This table contains 7 crystals of space group P6_3/m. For each, the mean nearest-neighbour distance and formation energy were calculated with MACE-MPA-0 in MACE.

```
crystal	mean nearest-neighbour distance (Å)	formation energy (eV/atom)
SiP2O7	1.5554	-2.48
YH3O3	1.1817	-2.10
SiAs2O7	1.7183	-1.70
SiSb2O7	1.8308	-1.66
SiN2O7	1.4162	-0.42
Ge3N4	1.8492	-0.11
Sb3Te4	2.9932	-0.04
```

Sb3Te4 shows the largest mean nearest-neighbour distance in the table, 2.9932 Å. The smallest mean nearest-neighbour distance, 1.1817 Å, belongs to YH3O3. Ordering the crystals by formation energy shows that the mean nearest-neighbour distance is generally larger where the formation energy is higher.

The tendency does not hold for SiN2O7 compared with SiAs2O7. Although the formation energy of SiN2O7 is higher, at -0.42 eV/atom against -1.70 eV/atom, its mean nearest-neighbour distance of 1.4162 Å is smaller than the 1.7183 Å of SiAs2O7. Along SiN2O7 1.4162 Å, SiP2O7 1.5554 Å, SiAs2O7 1.7183 Å, SiSb2O7 1.8308 Å, only one element changes, each time to the next heavier member of its group, and the mean nearest-neighbour distance grows with every step.